# Table of volume per atom and c-axis phonon-limited resistivity at 300 K for crystals that contain zirconium

This table gives the volume per atom and c-axis phonon-limited resistivity at 300 K for 9 crystals that contain zirconium. The values come from calculations with r2SCAN, done in the unnamed code.

| crystal | structure | volume per atom (Å³) | c-axis phonon-limited resistivity at 300 K (μΩ cm) |
|---|---|---|---|
| ZrTiSi | P-62m | 17.6 | 18 |
| ZrTaAlC | P-6m2 | 15.6 | 55 |
| ZrPtGe2 | P4/nmm | 17.4 | 62 |
| ZrHf2TiN4 | I-4m2 | 11.3 | 32 |
| LaZrN2 | R-3m | 14.6 | 23 |
| Zr4CN2 | I-4m2 | 14.2 | 50 |
| ZrHfAsC | P3m1 | 16.2 | 192 |
| Zr3C2 | R-3m | 15.7 | 38 |
| Zr2CN | P-3m1 | 12.6 | 21 |

In this table, the volume per atom and the c-axis phonon-limited resistivity at 300 K show no clear relation. The volume per atom of ZrTiSi is 17.6 Å³, the largest in the table. The volume per atom of ZrHf2TiN4 is 11.3 Å³, the smallest. The 4 crystals that contain nitrogen have a mean volume per atom of 13.2 Å³. For the others, the mean is 16.5 Å³.